## Maximum zone-centre phonon frequency without LO shift and Fermi velocity of crystals that contain niobium

We calculated maximum zone-centre phonon frequency without LO shift and Fermi velocity for 7 crystals that contain niobium. The method was optB86b-vdW, and the program was VASP. Unlike the other columns, the mean atomic mass follows from the formula and was not calculated.

| crystal | structure | mean atomic mass (u) | max. phonon at Γ, no LO shift (cm⁻¹) | mean Fermi velocity (×10⁵ m/s) |
|---|---|---|---|---|
| NbB2 | P6/mmm | 38.18 | 791 | 8.01 |
| TaNbC2 | P4/mmm | 74.47 | 604 | 8.48 |
| NbC | rock salt | 52.46 | 531 | 8.02 |
| NbTe2 | CdI2 type | 116.04 | 256 | 4.36 |
| NbGa2 | P6/mmm | 77.45 | 213 | 4.46 |
| NbPt2 | I4/mmm | 161.02 | 174 | 4.64 |
| NbAu2 | P6/mmm | 162.28 | 173 | 6.03 |

The highest maximum zone-centre phonon frequency without LO shift belongs to NbB2. The lowest belongs to NbAu2. On the whole, the maximum zone-centre phonon frequency without LO shift drops as the mean atomic mass rises. The tendency does not hold for TaNbC2 and NbC. TaNbC2 has a higher mean atomic mass (74.47 u vs. 52.46 u). Its maximum zone-centre phonon frequency without LO shift is nonetheless higher (604 cm⁻¹ vs. 531 cm⁻¹).